**Elastic constant C13 and lattice parameter a of crystals of space group I-4m2 that contain germanium**

The elastic constant C13 and lattice parameter a in the following table were computed in UPET with PET-OMAD-S, for 21 crystals of space group I-4m2 that contain germanium. Some of these crystals exist only on paper, and calculations like these don't show which of them can actually be made.

```
crystal    C13 (GPa)  a (Å)
BaMgAgGe2         37  4.533
SrCuPdGe2         63  4.284
Ge4SnPb           38  4.258
Ge2Pb3C           40  4.185
Ge2SnPb2C         42  4.141
Ge3Pb5C2          44  4.134
SiGe4Sn           46  4.072
Ge2Sn3C           54  4.024
SiGe9             47  3.991
Si4GeSn           55  3.986
Si4Ge5Sn          51  3.984
SiGe5             48  3.978
Ge3Sn5C2          57  3.971
ZrSi4Ge5          62  3.909
Si5Ge             61  3.865
GeSn3C2           71  3.742
Ge5C              62  3.723
Si5Ge3C2          78  3.539
Si2GeSnC2         94  3.445
Nb2Ge2SnC         97  3.345
Si3GeC2          119  3.268
```

As a rule, a higher elastic constant C13 goes with a smaller lattice parameter a in this table, with some exceptions. This does not hold for SrCuPdGe2 and SiGe5. Although SrCuPdGe2 has a higher elastic constant C13, 63 GPa against 48 GPa, its lattice parameter a of 4.284 Å is larger than the 3.978 Å of SiGe5. For the 4 crystals that contain lead, the average elastic constant C13 is 41 GPa. For all the others it is 65 GPa.